Crystals of space group P-4m2 that contain oxygen, band gaps

Table of band gaps for 13 crystals of space group P-4m2 that contain oxygen. The calculations were done in GPAW with HSE06@PBE. The structures used here were relaxed with PBEsol first. Mean atomic mass comes straight from the formula, not from the calculations.

| crystal | band gap (eV) | mean atomic mass (u) |
|---|---|---|
| GeSnO4 | 2.297 | 42.6 |
| HfGeO4 | 2.587 | 52.5 |
| HfSn3O8 | 2.805 | 55.2 |
| SnSiO4 | 3.128 | 35.1 |
| HfSnO4 | 3.384 | 60.2 |
| YNbO4 | 3.798 | 41.0 |
| Y2TaNbO8 | 3.868 | 48.3 |
| HfSiO4 | 4.011 | 45.1 |
| YTaO4 | 4.388 | 55.6 |
| LuTaO4 | 4.518 | 70.0 |
| Hf4SiGeSn2O16 | 4.978 | 54.5 |
| ZrSi3O8 | 6.394 | 25.3 |
| Si3GeO8 | 6.694 | 23.7 |

- The band gap runs from 2.297 eV for GeSnO4 up to 6.694 eV for Si3GeO8.
- We see no clear connection between band gap and mean atomic mass for these crystals.
- Swapping one element for the next one down its group doesn't change the band gap consistently: HfSiO4 4.011 eV, HfGeO4 2.587 eV, HfSnO4 3.384 eV.